Results for crystals of three elements: elastic constant C33, volume per atom and maximum zone-centre phonon frequency without LO shift

We computed elastic constant C33, volume per atom and maximum zone-centre phonon frequency without LO shift with PET-MAD-S 1.6 in UPET 0.3.1 for 14 crystals of three elements, and the table gives the results.

```
crystal,structure,C33 (GPa),volume per atom (Å³),"max. phonon at Γ, no LO shift (cm⁻¹)"
SrHgTe2,R-3m,60,33.155,126.17
CdAg4Sb2,R-3m,64,21.772,136.86
Cd2AsI,R-3m,76,26.925,137.64
InCuSn,I4/mmm,114,21.052,149.36
Y2TlAs3,P-6m2,128,25.541,192.84
Ca2SbCl,P3m1,49,34.130,238.91
MgCu2Se2,P-4m2,80,19.551,288.24
MgHgS2,P-4m2,64,24.332,348.29
SrCa2F6,P-3m1,131,14.407,386.18
Li4CdP2,R-3m,109,19.180,414.69
W2MoN3,P-62m,625,10.104,570.59
ScBN2,P4/mmm,365,9.368,700.62
WMoO4,P-42_1m,463,11.128,817.26
ZrSi4C5,P3m1,456,11.496,894.84
```

On the whole, a crystal with a higher elastic constant C33 usually has a smaller volume per atom. The tendency does not hold for Y2TlAs3 compared with MgCu2Se2. Although the elastic constant C33 of Y2TlAs3 is higher, at 128 GPa against 80 GPa, its volume per atom of 25.541 Å³ is larger than the 19.551 Å³ of MgCu2Se2. At one end of the volume per atom range we find Ca2SbCl with 34.130 Å³, and at the other end ScBN2 with 9.368 Å³.